**Crystals of space group P3m1: elastic constant C12, elastic constant C11 and maximum zone-centre phonon frequency without LO shift**

Elastic constant C12, elastic constant C11 and maximum zone-centre phonon frequency without LO shift were calculated for 8 crystals of space group P3m1 with PET-OMAD-S in UPET and are collected below.

```
crystal	C12 (GPa)	C11 (GPa)	max. phonon at Γ, no LO shift (cm⁻¹)
Hf2TiNb3N6	154.8	461.4	598.1
AlBSbP	58.3	161.8	653.4
Al4Ga2As3N3	76.3	125.2	697.4
Ga6SbAs2P3	47.0	114.8	355.7
In2BP3	52.6	102.6	704.7
Ga3InB2Sb6	37.1	89.2	516.5
Ga3BiSbP	35.1	85.6	323.5
NaBSe2	48.1	38.7	738.5
```

Hf2TiNb3N6 has the highest elastic constant C12 in the table, 154.8 GPa. Ga3BiSbP has the lowest, 35.1 GPa. In most rows a higher elastic constant C11 goes with a higher elastic constant C12.

Ga3InB2Sb6 and NaBSe2 go against the trend. Elastic constant C11: 89.2 GPa and 38.7 GPa. Elastic constant C12: 37.1 GPa and 48.1 GPa, so the elastic constant C12 of Ga3InB2Sb6 is lower. The 4 crystals that contain antimony average 44.4 GPa in elastic constant C12. The others average 83.0 GPa. Caveat: some of these crystals exist only on paper, and calculations of this kind do not show which of them can be made.